# Data brief: maximum zone-centre phonon frequency without LO shift, effective electron mass, band gap and density of crystals that contain hydrogen

Using PBE+D3(BJ) in the unnamed plane-wave code, the maximum zone-centre phonon frequency without LO shift, effective electron mass, band gap and density were calculated for 8 crystals that contain hydrogen, and the results are tabulated below.

| crystal | structure | max. phonon at Γ, no LO shift (cm⁻¹) | electron mass (mₑ) | band gap (eV) | density (g/cm³) |
|---|---|---|---|---|---|
| MgZnH4O4 | C2/m | 3707.4 | 0.4 | 3.04 | 3.2 |
| KLiH2O2 | C2 | 3700.2 | 0.5 | 3.40 | 1.8 |
| KCuH2O2 | C2 | 3550.2 | 0.9 | 2.32 | 2.7 |
| LiH3CO3 | Pna2_1 | 3383.2 | 3.2 | 5.25 | 1.5 |
| CdHgH3F | Amm2 | 1889.1 | 0.3 | 1.23 | 6.6 |
| ZnHgH3F | Amm2 | 1872.1 | 0.3 | 1.45 | 6.4 |
| Sc2H3Br3 | R32 | 1478.0 | 0.9 | 1.87 | 4.3 |
| Li3AgAuH5 | Imm2 | 1289.5 | 0.4 | 0.53 | 6.0 |

The highest maximum zone-centre phonon frequency without LO shift belongs to MgZnH4O4 and the lowest maximum zone-centre phonon frequency without LO shift to Li3AgAuH5. The band gap and the maximum zone-centre phonon frequency without LO shift broadly move together: crystals with a larger band gap generally have a higher maximum zone-centre phonon frequency without LO shift. LiH3CO3 and MgZnH4O4 run against this: LiH3CO3 has the larger band gap (5.25 eV against 3.04 eV), yet its maximum zone-centre phonon frequency without LO shift is lower, 3383.2 cm⁻¹ against 3707.4 cm⁻¹. Averaged over the 4 crystals that contain oxygen, the maximum zone-centre phonon frequency without LO shift is 3585.2 cm⁻¹. The remaining crystals average 1632.2 cm⁻¹.